For 6 crystals that contain silicon, the density and degree of spin polarisation near the Fermi level were calculated with PBEsol using VASP 6.6.1, and the results are collected below.

```
crystal     structure  density (g/cm³)  degree of spin polarisation (%)
YMn2Si2        I4/mmm              5.6                                7
ZrVNiSi2        I-4m2              5.9                               10
LaCrSi         P4/nmm              5.9                               34
CrMoSi2          P2_1              6.5                                5
Co2NiSi       Heusler              8.2                               54
CoPtRu2Si4         Pm              9.0                                5
```

Knowing the degree of spin polarisation near the Fermi level of a crystal in this table tells you little about its density. Of all the crystals listed, CoPtRu2Si4 comes out with the highest density (9.0 g/cm³), while YMn2Si2 has the lowest (5.6 g/cm³).